Each row holds one of 6 films that contain silicon, together with its surface energy relative to the bulk and H2, electron affinity and band gap. The values come from PBEsol calculations run in the unnamed plane-wave code.

\begin{tabular}{lrrrrr}
\hline
crystal & crystal structure & film & surface energy against bulk and H2 (J/m²) & electron affinity (eV) & band gap (eV) \\
\hline
SiGe(10-10) & R-3m & 5.7 Å, H-capped & 0.348 & 3.345 & 1.54 \\
SiGe2Sn(100) & Pmn2\_1 & 4.1 Å, H-capped & 0.295 & 3.091 & 1.83 \\
SiSn(010) & Cm & 8.4 Å, H-capped & 0.229 & 3.627 & 0.92 \\
Si2Sn(100) & Imma & 4.0 Å, H-capped & 0.204 & 3.522 & 1.33 \\
Si3Sn(11-20) & P3m1 & 6.0 Å, H-capped & 0.151 & 3.112 & 1.99 \\
Si5C(100) & I-4m2 & 3.6 Å, H-capped & -0.137 & 3.477 & 0.82 \\
\hline
\end{tabular}

Of all entries, SiSn(010) has the largest electron affinity (3.627 eV) and SiGe2Sn(100) the smallest (3.091 eV). Sorting by electron affinity brings out a trend: the band gap is mostly smaller where the electron affinity is larger, even if not in every case. One exception is SiSn(010): its electron affinity is larger than that of Si5C(100) (3.627 eV against 3.477 eV), yet its band gap is larger, at 0.92 eV against 0.82 eV.